Below are 6 crystals of space group P2 that contain sulfur with their effective hole mass, band gap, lattice parameter a and effective electron mass, each calculated with r2SCAN using VASP.

| crystal | hole mass (mₑ) | band gap (eV) | a (Å) | electron mass (mₑ) |
|---|---|---|---|---|
| ZrSnTeS3 | 2.538 | 1.510 | 6.208 | 0.639 |
| Hf3SnS8 | 0.408 | 0.534 | 5.753 | 0.613 |
| Ca2Ag3AuSi2S8 | 0.963 | 1.518 | 6.793 | 0.574 |
| Ca2AgAu3Si2S8 | 0.521 | 1.343 | 6.319 | 0.314 |
| ZnCd5SeS5 | 0.364 | 1.531 | 5.841 | 0.147 |
| Zn2Cd2TeSe2S | 0.262 | 1.098 | 5.909 | 0.118 |

The table shows a tendency for the effective hole mass to be larger when the effective electron mass is larger. One exception involves Hf3SnS8 and Ca2Ag3AuSi2S8. The effective electron mass of Hf3SnS8 (0.613 mₑ) exceeds that of Ca2Ag3AuSi2S8 (0.574 mₑ), while its effective hole mass (0.408 mₑ) is smaller than that of Ca2Ag3AuSi2S8 (0.963 mₑ). Of all entries, ZrSnTeS3 has the largest effective electron mass (0.639 mₑ) and Zn2Cd2TeSe2S the smallest effective electron mass (0.118 mₑ).